## Point defects in crystals that contain palladium, outward shift of the neighbours, defect formation energy, density of states near the Fermi level and maximum shift of a host atom

We ran PBEsol calculations in VASP for 10 point defects in crystals that contain palladium. The table gives the resulting outward shift of the neighbours, defect formation energy, density of states near the Fermi level and maximum shift of a host atom for each of them.

| crystal | crystal structure | defect | mean outward shift of neighbours (Å) | defect formation energy (eV) | DOS within 0.4 eV of the Fermi level (states/eV per atom) | max. shift of a host atom (Å) |
|---|---|---|---|---|---|---|
| Pd3Pt | Cu3Au type | Pd-on-Pt antisite, cell of 32 atoms | 0.002 | 0.020 | 1.6 | 0.002 |
| CoPd | R-3m | Pd-on-Co antisite, cell of 32 atoms | 0.049 | -0.048 | 1.2 | 0.051 |
| Pd2Si | I4/mmm | Si-on-Pd antisite, +1.5% biaxial strain in the (001) plane, cell of 24 atoms | -0.002 | 0.795 | 0.5 | 0.051 |
| TiPd2WSi4 | P4/mmm | Pd-on-W antisite, cell of 32 atoms | 0.003 | -0.285 | 0.5 | 0.053 |
| ZnAl6Pd | Pmmm | Al vacancy (site 1 of 3), cell of 31 atoms | -0.034 | 1.032 | 0.4 | 0.087 |
| PdPt3Si2 | Amm2 | Pd vacancy (site 1 of 2), cell of 35 atoms | -0.013 | 1.178 | 0.2 | 0.099 |
| Pd2TeSe3 | Pc | Pd vacancy (next to 4 Se and 2 Te), cell of 23 atoms | -0.027 | 0.890 | 0.6 | 0.117 |
| PdPtSi | I-4m2 | Pt-on-Si antisite, cell of 24 atoms | 0.120 | 3.385 | 0.4 | 0.128 |
| Pd5PtSi3 | Amm2 | Pd vacancy (site 3 of 3), cell of 26 atoms | 0.000 | 1.459 | 0.2 | 0.181 |
| Pd6Si2Ge | P-62m | Si vacancy, cell of 26 atoms | 0.042 | 2.200 | 0.3 | 1.674 |

On the whole, a higher density of states near the Fermi level tends to come with a smaller maximum shift of a host atom. The Pd vacancy in Pd2TeSe3 and the Al vacancy in ZnAl6Pd go against this tendency. With a density of states near the Fermi level of 0.6 states/eV per atom, the Pd vacancy in Pd2TeSe3 is above the Al vacancy in ZnAl6Pd (0.4 states/eV per atom), while the maximum shift of a host atom of the Pd vacancy in Pd2TeSe3, 0.117 Å, is larger than that of the Al vacancy in ZnAl6Pd, 0.087 Å.

Each defect is neutral, and its energy assumes that atoms are exchanged with the pure elements.